The following table holds calculated values of the mean nearest-neighbour distance, electronic permittivity and band gap for 6 crystals of space group P4mm. The calculations were done with r2SCAN in the unnamed plane-wave code.

\begin{tabular}{lrrr}
\hline
crystal & mean nearest-neighbour distance (Å) & electronic relative permittivity & band gap (eV) \\
\hline
MgTiO3 & 1.87 & 3.82 & 3.412 \\
CaTiO3 & 1.98 & 4.96 & 2.625 \\
SrTiO3 & 2.08 & 5.60 & 2.270 \\
BaTiO3 & 2.08 & 5.46 & 2.224 \\
Th2SeSO2 & 2.62 & 7.09 & 1.387 \\
Cs2Ca2SbAs & 3.32 & 5.51 & 2.063 \\
\hline
\end{tabular}

The electronic permittivity and the band gap broadly run in opposite directions: the crystals with a higher electronic permittivity mostly have a smaller band gap. This does not hold for SrTiO3 and BaTiO3. The electronic permittivity of SrTiO3 is higher (5.60 against 5.46), but its band gap is larger, at 2.270 eV against 2.224 eV. The electronic permittivity is highest for Th2SeSO2 (7.09) and lowest for MgTiO3 (3.82).